Table of band gaps for crystals that contain germanium

We calculated the band gaps of 6 crystals that contain germanium with PBE in PySCF 2.15.1, and the table summarizes the results. All structures used here were first relaxed with PBEsol. The mean atomic mass is included for reference. It is fixed by the formula, not computed.

| crystal | structure | mean atomic mass (u) | band gap (eV) |
|---|---|---|---|
| Ge3N4 | P6_3/m | 39.1 | 2.23 |
| Si2Ge | P-3m1 | 42.9 | 0.57 |
| SiGe | Pm | 50.4 | 0.32 |
| Ag2GePbS4 | Aem2 | 78.0 | 0.00 |
| Re2SiGe | P2_1 | 118.3 | 0.00 |
| PdIrGe | P6_3/mmc | 123.8 | 0.00 |

The mean atomic mass and the band gap tend to move in opposite directions here: a higher mean atomic mass usually comes with a smaller band gap.